**Computed formation energy and minimum direct gap for crystals that contain carbon**

For this table we took 11 crystals that contain carbon and ran LDA calculations in ABINIT 10.8.3 to get their formation energy and minimum direct gap. The mean atomic mass in the table was not a calculated result. It followed directly from the formula.

```
crystal     structure  formation energy (eV/atom)  minimum direct gap (eV)  mean atomic mass (u)
AlAuC2O6          R-3                     -1.6839                      1.5                    34
CO2            P6_222                     -0.9573                      6.4                    15
GeCO4           F-43m                     -1.2628                      3.8                    25
Si2CO6           C222                     -2.4319                      5.9                    18
CO2            P6_422                     -0.9573                      6.4                    15
CO2          P4_12_12                     -1.2026                      6.7                    15
AlCuC2O6          R-3                     -1.8565                      1.3                    21
SiC       zinc blende                     -0.2979                      4.6                    20
BaCO3            Pnma                     -2.5559                      4.3                    39
BaCO3             R32                     -2.4719                      4.1                    39
AlAgC2O6          R-3                     -1.8645                      3.1                    25
```

There was a rough trend the other way round: a higher mean atomic mass tended to come with a smaller minimum direct gap. One exception was BaCO3 (Pnma) against AlCuC2O6. BaCO3 (Pnma) had the higher mean atomic mass (39 u against 21 u), yet its minimum direct gap was larger, 4.3 eV against 1.3 eV.

The calculations said nothing about whether all of these crystals can be made. A few of them exist only on paper.